For 13 crystals that contain yttrium, the band gap and effective electron mass were calculated with PBEsol in SIESTA and are given in the table. The crystal structures had been relaxed beforehand with a different method, PBE. The mean atomic mass is not a result of the calculations but follows from the formula. Calculations with PBEsol usually underestimate band gaps relative to measured values.

```
crystal           mean atomic mass (u)  band gap (eV)  electron mass (mₑ)
YAl3O6 (C2/m)                    26.58           4.29                0.39
YAlO3 (R-3c)                     32.78           4.98                1.09
LaYAl2O6 (I-42m)                 37.78           3.59                0.63
LaYAl2O6 (R32)                   37.78           4.49                1.30
KYO2 (R-3m)                      40.00           3.95                0.70
LaYSc2O6 (Pm)                    41.37           3.20                1.07
YGa4N5 (R-3m)                    43.78           0.50                0.23
YAl2BiO6 (R32)                   44.78           2.48                0.37
YAlInN3 (P-3m1)                  45.45           1.22                0.41
YScInN3 (Imm2)                   48.45           1.08                0.38
CaY2S4 (spinel)                  49.45           2.37                0.51
YTaO4 (P2_1/c)                   55.64           3.65                1.37
YTlSeO (Pmm2)                    97.06           0.41                0.44
```

Among these crystals, the band gap is largest for YAlO3 (4.98 eV) and smallest for YTlSeO (0.41 eV). A higher mean atomic mass mostly goes with a smaller band gap in this table. Compared with YGa4N5, YTaO4 goes against the tendency. Its mean atomic mass is higher (55.64 u against 43.78 u), but its band gap is larger (3.65 eV against 0.50 eV).